This table covers 16 crystals of space group Immm. Their Young's modulus, formation energy and transverse speed of sound were calculated in VASP 6.6.1 at the PBEsol level.

| crystal | Young's modulus (GPa) | formation energy (eV/atom) | transverse speed of sound (km/s) |
|---|---|---|---|
| Ti2VC3 | 504.5 | -0.79 | 6.3 |
| Sc2AlN3 | 385.7 | -1.76 | 6.1 |
| Sc4AlN5 | 389.4 | -1.88 | 6.1 |
| Y2Sc3N5 | 342.1 | -1.94 | 5.3 |
| TiSi2SnO8 | 346.9 | -2.53 | 5.2 |
| Sc4InN5 | 346.0 | -1.62 | 5.2 |
| Mg6SiGe2 | 107.0 | -0.24 | 4.1 |
| Al8RuOs3 | 349.4 | -0.58 | 4.0 |
| Ca3Al2Si2 | 90.0 | -0.44 | 4.0 |
| HfGe3O8 | 290.2 | -2.18 | 4.0 |
| K2TiO3 | 123.3 | -2.15 | 3.8 |
| NbMo3 | 292.6 | -0.09 | 3.3 |
| Mg2SnSe3 | 84.0 | -0.94 | 2.6 |
| Sr2PbO3 | 106.5 | -2.05 | 2.5 |
| Li9Bi2Sb | 58.6 | -0.60 | 2.3 |
| Rb6Te2Se | 15.7 | -1.00 | 1.3 |

Of all entries, NbMo3 has the highest formation energy, at -0.09 eV/atom, and TiSi2SnO8 the lowest, at -2.53 eV/atom. Within this set, Young's modulus and formation energy appear unrelated.